# Elemental crystals: density of states near the Fermi level, elastic constant C13 and elastic constant C12

Calculations with r2SCAN, run in GPAW, provide the density of states near the Fermi level, elastic constant C13 and elastic constant C12 of the 6 elemental crystals listed below.

| crystal | DOS within 0.2 eV of the Fermi level (states/eV per atom) | C13 (GPa) | C12 (GPa) |
|---|---|---|---|
| Al (P6_3/mmc) | 0.365 | 63.3 | 67.0 |
| Pb (hcp) | 0.539 | 33.2 | 41.0 |
| Ta (P6/mmm) | 0.986 | 78.6 | 173.0 |
| Cd (R-3m) | 0.327 | 48.0 | 52.2 |
| Tl (hcp) | 0.426 | 26.6 | 30.4 |
| Cu (hcp) | 0.310 | 100.0 | 143.1 |

A higher elastic constant C13 is usually accompanied by a higher elastic constant C12 in this table. Not every crystal fits. Cu has a higher elastic constant C13 than Ta (100.0 GPa against 78.6 GPa), but a lower elastic constant C12 (143.1 GPa against 173.0 GPa). The extremes of the elastic constant C13 in this set are Cu, at 100.0 GPa, and Tl, at 26.6 GPa, the former being the highest and the latter the lowest.